The band gap and volume per atom given below for 9 crystals of space group P3 were obtained from PBEsol calculations performed with Quantum ESPRESSO.

```json
[
  {"crystal": "Ta2VN3", "band gap (eV)": 0.000, "volume per atom (Å³)": 10.57},
  {"crystal": "TaNbVN3", "band gap (eV)": 0.000, "volume per atom (Å³)": 10.58},
  {"crystal": "Ta3W2MoN6", "band gap (eV)": 0.000, "volume per atom (Å³)": 10.99},
  {"crystal": "Ta2Nb3VN6", "band gap (eV)": 0.000, "volume per atom (Å³)": 10.87},
  {"crystal": "Ta4NbVN6", "band gap (eV)": 0.000, "volume per atom (Å³)": 10.87},
  {"crystal": "Al5GaAsPN4", "band gap (eV)": 0.552, "volume per atom (Å³)": 13.71},
  {"crystal": "AlGa4InN6", "band gap (eV)": 1.767, "volume per atom (Å³)": 11.82},
  {"crystal": "HfTi2GeO8", "band gap (eV)": 3.604, "volume per atom (Å³)": 24.43},
  {"crystal": "Ti2GeSnO8", "band gap (eV)": 3.657, "volume per atom (Å³)": 22.92}
]
```

In most cases, a crystal whose band gap is larger also has a volume per atom that is larger. A comparison of AlGa4InN6 and Al5GaAsPN4 runs against this tendency. AlGa4InN6 has the larger band gap of the two (1.767 eV against 0.552 eV), while its volume per atom (11.82 Å³) is smaller than that of Al5GaAsPN4 (13.71 Å³). Of the crystals listed, 5 contain tantalum. Their volume per atom averages 10.78 Å³, whereas the remaining crystals average 18.22 Å³.

The calculations say nothing about whether all of these crystals can be made. Some of them have so far been described only on paper.